Values for effective electron mass and effective hole mass of 8 crystals that contain gallium come from LDA calculations run in SIESTA 5.4.2. All structures had been relaxed with r2SCAN+D3(BJ) before these runs. The mean atomic mass needs no calculation, just the formula.

```
crystal       structure  electron mass (mₑ)  mean atomic mass (u)  hole mass (mₑ)
GaInSe2            P3m1               0.070                  85.6           0.115
GaTeCl             Pnnm               0.257                  77.6           0.353
Ga4In4Se7S         P3m1               0.104                  82.7           0.392
Ga7InSe7S          P3m1               0.111                  74.2           0.244
GaSe               C2/m               0.266                  74.3           0.283
Ga3InSe4             Cm               0.090                  80.0           0.173
Ga3In3Te2Se4         Cm               0.082                  93.7           0.157
GaB7N8             Imm2               0.571                  16.1           0.811
```

The effective hole mass and the effective electron mass tend to move together: larger effective hole mass, larger effective electron mass. Ga4In4Se7S and GaSe go against this: Ga4In4Se7S has the larger effective hole mass (0.392 mₑ vs 0.283 mₑ), yet its effective electron mass is smaller (0.104 mₑ vs 0.266 mₑ).